## Distance to the site's neighbours and density of states near the Fermi level of arsenic-doped crystals

Below you'll find distance to the site's neighbours and density of states near the Fermi level of 9 arsenic-doped crystals, as calculated with PBE in GPAW.

| crystal | crystal structure | defect | mean distance to neighbours (Å) | DOS within 0.4 eV of the Fermi level (states/eV per atom) |
|---|---|---|---|---|
| Al2GeI2 | – | As-doped, sheet, cell of 35 atoms | 2.6596 | 0.224 |
| LiFeP | P4/nmm | As-doped, cell of 24 atoms | 2.3389 | 0.531 |
| Ge | R-3 | As-doped, cell of 32 atoms | 2.5755 | 0.208 |
| GeSn | P4/nmm | As-doped, cell of 32 atoms | 2.9937 | 0.538 |
| PdIrGe | P-62m | As-doped, cell of 27 atoms | 2.6690 | 0.675 |
| Ge3Sn | P3m1 | As-doped, cell of 36 atoms | 2.6503 | 0.156 |
| Si3Ge3C2 | R3m | As-doped, cell of 32 atoms | 2.3828 | 0.132 |
| LiPd3 | Cu3Au type | As-doped, cell of 32 atoms | 2.7628 | 0.833 |
| Si5Ge2C | R3m | As-doped, cell of 32 atoms | 2.4228 | 0.115 |

For As-doped LiFeP the distance to the site's neighbours is 2.3389 Å, the smallest in the set, whereas As-doped GeSn reaches 2.9937 Å, the largest. Crystals with a higher density of states near the Fermi level mostly have a larger distance to the site's neighbours as well, though not in every case. Compare As-doped LiFeP with As-doped Ge3Sn: As-doped LiFeP has the higher density of states near the Fermi level, 0.531 states/eV per atom against 0.156 states/eV per atom, while its distance to the site's neighbours of 2.3389 Å is smaller than the 2.6503 Å of As-doped Ge3Sn. The density of states near the Fermi level of As-doped LiFeP (0.531 states/eV per atom) is close to that of As-doped GeSn (0.538 states/eV per atom). Their distance to the site's neighbours, however, is 2.3389 Å and 2.9937 Å respectively.